Table of lattice parameter b and lattice parameter a for crystals of space group Fmm2 that contain sulfur

This section reports the lattice parameter b and lattice parameter a of 19 crystals of space group Fmm2 that contain sulfur. The values were calculated with UPET 0.3.1, using PET-OMat-S.

| crystal | b (Å) | a (Å) |
|---|---|---|
| Rb2Pt3Se2S2 | 11.22 | 6.5815 |
| Tl4SeS3 | 11.42 | 7.0325 |
| Tl4Se3S | 11.53 | 7.1304 |
| CoCu2SnS4 | 7.67 | 7.6707 |
| FeCu2SnS4 | 7.72 | 7.7101 |
| FeAg2SnS4 | 7.89 | 7.8828 |
| Zn3CdSe2S2 | 8.10 | 8.0627 |
| Zn2Cd2SeS3 | 8.13 | 8.0790 |
| Ca2Ti2S3O3 | 9.98 | 8.1376 |
| Zn4Cd4TeSeS6 | 8.23 | 8.1471 |
| Zn2Cd2Se3S | 8.33 | 8.2855 |
| Cu2HgGeTe2S2 | 8.37 | 8.3805 |
| ZnCd3Se2S2 | 8.44 | 8.3875 |
| GaAgHg2Se2S2 | 8.54 | 8.4784 |
| Cs4Si3S3 | 10.63 | 8.6853 |
| Ca2Hf2S3O3 | 10.24 | 8.7925 |
| Na4Mg2SeS3 | 8.96 | 8.9457 |
| Cs4Ge3S3 | 10.49 | 9.1552 |
| Cs4Sn3S3 | 10.23 | 10.0064 |

The smallest lattice parameter b was calculated for CoCu2SnS4, 7.67 Å, whereas Tl4Se3S reaches the largest lattice parameter b in the set, 11.53 Å. For the crystals listed here, the lattice parameter b and the lattice parameter a appear to be unrelated. Descending the group for the exchanged element (Cs4Si3S3 10.63 Å, Cs4Ge3S3 10.49 Å, Cs4Sn3S3 10.23 Å), each step lowers the lattice parameter b.